## Calculated density of states near the Fermi level and work function of films that contain nitrogen

The table below lists density of states near the Fermi level and work function for 12 films that contain nitrogen. All values were calculated with r2SCAN in the unnamed plane-wave code. All structures had been relaxed with PBE before these calculations.

| crystal | crystal structure | film | DOS within 0.2 eV of the Fermi level (states/eV per atom) | work function (eV) |
|---|---|---|---|---|
| Hf2TiCN2(010) | Imm2 | 9.0 Å | 0.257 | 2.656 |
| Sc2VN3(10-10) | – | 8 Å, Sc at the surface | 0.412 | 2.935 |
| ZrHfCN(11-20) | R3m | 4.9 Å | 0.325 | 3.225 |
| Zr3HfNb2C3N3(10-10) | P31m | 14.3 Å | 0.350 | 3.560 |
| ZrHfN2(001) | Pmmn | 11.0 Å | 0.332 | 3.654 |
| Nb2CN(100) | Imm2 | 6.0 Å | 0.592 | 4.005 |
| HfTaNb2N4(11-20) | P3m1 | 7.5 Å | 0.535 | 4.059 |
| VRuN(100) | I-4m2 | 10.1 Å | 0.648 | 4.185 |
| NbMo2CN2(11-20) | P3m1 | 7.3 Å | 0.455 | 4.345 |
| AlW2N(10-10) | P6_3/mmc | 12.3 Å | 0.488 | 4.490 |
| VMoN2(10-10) | P6_3/mmc | 7.3 Å | 0.472 | 4.599 |
| MoN(10-10) | P6_3/mmc | 7.4 Å | 0.573 | 4.760 |

Among these crystals, MoN(10-10) has the largest work function (4.760 eV) and Hf2TiCN2(010) the smallest (2.656 eV). As a general tendency, the density of states near the Fermi level is higher in crystals whose work function is larger. For VMoN2(10-10) and Nb2CN(100) the pattern is reversed: VMoN2(10-10) leads in work function (4.599 eV against 4.005 eV), yet its density of states near the Fermi level is lower (0.472 states/eV per atom against 0.592 states/eV per atom). On average, the work function is 4.568 eV for the 3 crystals that contain molybdenum and 3.641 eV for the others.